The table below lists density and volume per atom for 12 crystals that contain zirconium, calculated with PBE in GPAW. The average atomic mass column is taken from the chemical formula, not computed.

| crystal | structure | density (g/cm³) | volume per atom (Å³) | mean atomic mass (u) |
|---|---|---|---|---|
| Zr6GaSn | P-6m2 | 7.1 | 21.521 | 91.97 |
| ZrTiO4 | I4_1/amd | 4.5 | 12.504 | 33.85 |
| ZrTi3C4 | Pm-3m | 5.4 | 10.963 | 35.36 |
| ZrTiMoN3 | Pm | 7.2 | 10.645 | 46.18 |
| CaZrAu2Se4 | I-4m2 | 7.0 | 24.906 | 105.14 |
| Zr2TiO6 | P-3m1 | 5.7 | 10.534 | 36.26 |
| ZrHfTaO6 | P3m1 | 9.3 | 10.860 | 60.74 |
| ZrHfTa2Si4 | Pmm2 | 9.0 | 17.096 | 92.99 |
| ZrHf2Se6 | P-3m1 | 7.2 | 23.576 | 102.45 |
| CaZrCo10 | P6/mmm | 7.4 | 13.462 | 60.05 |
| Zr2HfNbO8 | P-4m2 | 7.2 | 11.216 | 48.49 |
| Zr2ZnInNi | Cmmm | 7.6 | 18.349 | 84.27 |

The largest volume per atom in the table belongs to CaZrAu2Se4 (24.906 Å³), the smallest to Zr2TiO6 (10.534 Å³). Mean atomic mass tends to follow volume per atom: the entries with a larger volume per atom mostly show a higher mean atomic mass. Compare ZrTiO4 with ZrTiMoN3: volume per atom 12.504 Å³ against 10.645 Å³, so ZrTiO4 has the larger volume per atom. Its mean atomic mass, 33.85 u, is still lower than the 46.18 u of ZrTiMoN3. Splitting the table, the 4 crystals that contain titanium average 11.162 Å³ in volume per atom, against 17.623 Å³ for all others.